Computed with SevenNet-l3i5 (SevenNet): density, formation energy and lattice parameter a for 6 crystals of the CsCl type. Mean atomic mass comes straight from the formula, not from the calculations.

```
crystal  density (g/cm³)  formation energy (eV/atom)  mean atomic mass (u)   a (Å)
CoSn                9.39                        0.10                 88.82  3.1551
CoGe                8.85                       -0.10                 65.78  2.9120
LiBi                7.66                       -0.35                107.96  3.6038
TiCo                6.72                       -0.44                 53.40  2.9775
CoSi                6.70                       -0.44                 43.51  2.7831
TlI                 7.06                       -0.74                165.64  4.2704
```

TlI has the largest lattice parameter a (4.2704 Å), CoSi the smallest (2.7831 Å). Where the lattice parameter a is larger, the mean atomic mass is mostly higher as well. An exception: TiCo has a larger lattice parameter a than CoGe (2.9775 Å, 2.9120 Å), and still its mean atomic mass is lower (53.40 u, 65.78 u).